Here are 14 crystals that contain oxygen, each with its effective hole mass and band gap as calculated with LDA+U in SIESTA 5.4.2. The geometries used here had been relaxed with PBEsol first.

| crystal | structure | hole mass (mₑ) | band gap (eV) |
|---|---|---|---|
| Sr2ZrTiO6 | Amm2 | 1.727 | 2.908 |
| Sr3VMnO8 | R3m | 3.182 | 1.689 |
| Mg4GeSnO8 | P2/m | 1.707 | 2.983 |
| Mg4ZrSnO8 | P2/m | 1.450 | 3.402 |
| KAuRe2O8 | I-4 | 3.930 | 1.342 |
| Li4Ti2SiGeO10 | P-4m2 | 1.496 | 3.769 |
| Li2TaAsO6 | R-3 | 2.198 | 2.644 |
| Cu8SeSO2 | F-43m | 0.510 | 1.499 |
| Li2TaSbO6 | R-3 | 1.944 | 2.842 |
| BaTi2PbO6 | I4mm | 0.861 | 2.211 |
| Mg4TiSnO8 | P2/m | 1.203 | 3.093 |
| ZrTiPb2O6 | P4/mbm | 0.593 | 1.767 |
| LiNbO3 | R3c | 1.833 | 3.361 |
| HfSi2GeO8 | I-4m2 | 1.889 | 1.309 |

KAuRe2O8 has the largest effective hole mass in the table, at 3.930 mₑ. Cu8SeSO2 has the smallest effective hole mass, at 0.510 mₑ. Sorting by band gap leaves the effective hole mass scattered without a visible pattern. The mean effective hole mass is 1.176 mₑ among the 5 crystals that contain titanium and 2.071 mₑ among the others.